### Films that contain iron: density of states near the Fermi level, work function and net spin moment per atom

Below are the density of states near the Fermi level, work function and net spin moment per atom of 16 films that contain iron. Each value comes from a PBEsol calculation carried out in GPAW 26.7.0.

<table>
<tr><th>crystal</th><th>crystal structure</th><th>film</th><th>DOS within 0.2 eV of the Fermi level (states/eV per atom)</th><th>work function (eV)</th><th>net moment per atom (μB)</th></tr>
<tr><td>FeNiB2(010)</td><td>P2_1/m</td><td>7.5 Å</td><td>0.514</td><td>5.2</td><td>0.1</td></tr>
<tr><td>FeCo2Pt3(110)</td><td>P4/mmm</td><td>7.5 Å</td><td>1.240</td><td>5.1</td><td>1.3</td></tr>
<tr><td>Fe3Ni(111)</td><td>–</td><td>8 Å, Fe at the surface</td><td>1.275</td><td>5.1</td><td>2.0</td></tr>
<tr><td>FeNi4(100)</td><td>C2/m</td><td>3.6 Å</td><td>1.594</td><td>5.0</td><td>1.1</td></tr>
<tr><td>GaFe3(0001)</td><td>P6_3/mmc</td><td>4.1 Å</td><td>1.216</td><td>4.9</td><td>1.8</td></tr>
<tr><td>Fe2Pt3Si(110)</td><td>–</td><td>11 Å, Si at the surface</td><td>0.564</td><td>4.9</td><td>1.0</td></tr>
<tr><td>MnFeNi2(110)</td><td>Pmmm</td><td>8.1 Å</td><td>1.260</td><td>4.9</td><td>1.7</td></tr>
<tr><td>FePt(11-20)</td><td>R-3m</td><td>5.4 Å</td><td>0.956</td><td>4.8</td><td>1.7</td></tr>
<tr><td>AlFeCo2(110)</td><td>–</td><td>8 Å, Al at the surface</td><td>0.651</td><td>4.8</td><td>1.2</td></tr>
<tr><td>Fe2Co3Mo(010)</td><td>–</td><td>12 Å, Mo at the surface</td><td>1.229</td><td>4.7</td><td>1.5</td></tr>
<tr><td>Fe3Sn(0001)</td><td>P6_3/mmc</td><td>4.3 Å</td><td>1.114</td><td>4.6</td><td>1.8</td></tr>
<tr><td>FeRu2Pb(110)</td><td>Heusler</td><td>8.8 Å</td><td>1.177</td><td>4.5</td><td>0.9</td></tr>
<tr><td>Fe5Ge3Pb2(10-10)</td><td>–</td><td>7 Å, Pb at the surface</td><td>0.915</td><td>4.2</td><td>0.9</td></tr>
<tr><td>LiFeAs(100)</td><td>P4/nmm</td><td>7.5 Å</td><td>0.618</td><td>4.2</td><td>0.4</td></tr>
<tr><td>FeMoSi2(001)</td><td>P2_1</td><td>14.0 Å</td><td>0.873</td><td>3.9</td><td>0.3</td></tr>
<tr><td>TaFe2MoSi4(001)</td><td>–</td><td>9 Å, Ta at the surface</td><td>0.717</td><td>3.6</td><td>0.1</td></tr>
</table>

On the whole, the net spin moment per atom is larger where the density of states near the Fermi level is higher, although the rule is not strict. One exception is FeNi4(100), which has a higher density of states near the Fermi level than Fe3Sn(0001) (1.594 states/eV per atom against 1.114 states/eV per atom) but a smaller net spin moment per atom (1.1 μB against 1.8 μB). The mean net spin moment per atom is 0.5 μB for the 3 crystals that contain silicon and 1.3 μB for those that do not.